## Elastic constant C12, density of states near the Fermi level, elastic constant C13 and Young's modulus across a set of crystals that contain silicon

Below are the elastic constant C12, density of states near the Fermi level, elastic constant C13 and Young's modulus of 7 crystals that contain silicon. All values come from calculations with PBE in the unnamed plane-wave code.

```
crystal    structure  C12 (GPa)  DOS within 0.2 eV of the Fermi level (states/eV per atom)  C13 (GPa)  Young's modulus (GPa)
BaEuSi4        P-3m1         47                                                       0.54         34                   91.6
YScSi         I4/mmm         53                                                       1.27         37                  121.0
HfCoNiSi2      I-4m2        109                                                       0.59        140                  228.0
CoRuSi4       P4/mmm        111                                                       0.44        159                  152.3
WSi3C4          P3m1        122                                                       0.23         83                  359.3
Nb2SiC        P4/mmm        175                                                       0.53         74                  278.8
W2SiC         P4/mmm        276                                                       0.59        120                  207.6
```

The highest Young's modulus in the table belongs to WSi3C4 (359.3 GPa), the lowest to BaEuSi4 (91.6 GPa). Crystals with a higher elastic constant C12 mostly have a higher Young's modulus as well. With an elastic constant C12 of 276 GPa, W2SiC exceeds WSi3C4 (122 GPa) in this respect, yet the Young's modulus of W2SiC, 207.6 GPa, is lower than that of WSi3C4, 359.3 GPa. The 3 crystals that contain carbon have a mean Young's modulus of 281.9 GPa, the others one of 148.2 GPa.